Below are the change in volume per atom and distance to the site's neighbours of 12 germanium-doped crystals, obtained from PBEsol calculations in VASP 6.6.1.

| crystal | crystal structure | defect | change in volume (%) | mean distance to neighbours (Å) |
|---|---|---|---|---|
| AlB2Sb3 | Imm2 | Ge-doped, cell of 30 atoms | 3.22 | 2.642 |
| LiCoO2 | R-3m | Ge-doped, cell of 28 atoms | 2.33 | 1.911 |
| KAlSiO4 | P31c | Ge-doped, cell of 42 atoms | 1.05 | 1.744 |
| Al6Ga | R-3m | Ge-doped, cell of 28 atoms | 0.32 | 2.862 |
| FeAs2 | Pnnm | Ge-doped, cell of 24 atoms | 0.27 | 2.423 |
| BAs | zinc blende | Ge-doped, cell of 32 atoms | -0.07 | 2.074 |
| GaB2P3 | P3m1 | Ge-doped, cell of 24 atoms | -0.24 | 2.030 |
| InSb | wurtzite | Ge-doped, cell of 36 atoms | -0.54 | 2.729 |
| Na3Sb | P6_3/mmc | Ge-doped, cell of 24 atoms | -0.86 | 3.253 |
| CsHgSb | P6_3/mmc | Ge-doped, cell of 24 atoms | -1.14 | 2.625 |
| InN | wurtzite | Ge-doped, cell of 36 atoms | -1.40 | 1.914 |
| Ga3In2Sb2As3 | R3m | Ge-doped, cell of 30 atoms | -1.56 | 2.544 |

Ranked by distance to the site's neighbours, the crystals show no orderly sequence in change in volume per atom. Ge-doped AlB2Sb3 and Ge-doped CsHgSb have nearly the same distance to the site's neighbours, 2.642 Å and 2.625 Å, but clearly different values of change in volume per atom, 3.22 % and -1.14 %.